Crystals of space group P4/nmm that contain silicon compared by basal-plane product of resistivity and mean free path and lattice parameter a

Here we have 17 crystals of space group P4/nmm that contain silicon, and for each one the basal-plane product of resistivity and mean free path and lattice parameter a were calculated with r2SCAN, using the unnamed plane-wave code.

| crystal | basal-plane product of resistivity and mean free path (×10⁻¹⁶ Ω m²) | a (Å) |
|---|---|---|
| MoSiGe | 69.2 | 3.2590 |
| NaAlSi | 57.2 | 4.1119 |
| WSiGe | 56.2 | 3.2659 |
| TaSiP | 32.5 | 3.4251 |
| RuSiGe | 26.6 | 4.1154 |
| LaRuSi | 17.5 | 4.2457 |
| AlAgSi | 16.4 | 3.9520 |
| ScTiSi | 16.1 | 3.8834 |
| NaSiSn | 14.5 | 4.8216 |
| HfTaSi | 13.6 | 3.8046 |
| TaSiGe | 12.1 | 3.3217 |
| TaVSi | 10.7 | 3.6795 |
| ZrTiSi | 9.9 | 3.7947 |
| HfTiSi | 9.7 | 3.7589 |
| TiVSi | 9.2 | 3.4967 |
| MgAlSi | 8.6 | 3.9893 |
| NbSiC | 8.6 | 3.2580 |

In this table the basal-plane product of resistivity and mean free path and the lattice parameter a don't show any clear relation to each other. Of all the crystals here, the lattice parameter a is largest for NaSiSn (4.8216 Å) and smallest for NbSiC (3.2580 Å). NaAlSi and WSiGe have nearly the same basal-plane product of resistivity and mean free path, 57.2 ×10⁻¹⁶ Ω m² and 56.2 ×10⁻¹⁶ Ω m², yet their lattice parameters a are clearly apart, at 4.1119 Å and 3.2659 Å. If you split the table, the 4 crystals that contain germanium come to a mean lattice parameter a of 3.4905 Å, and the rest to 3.8632 Å.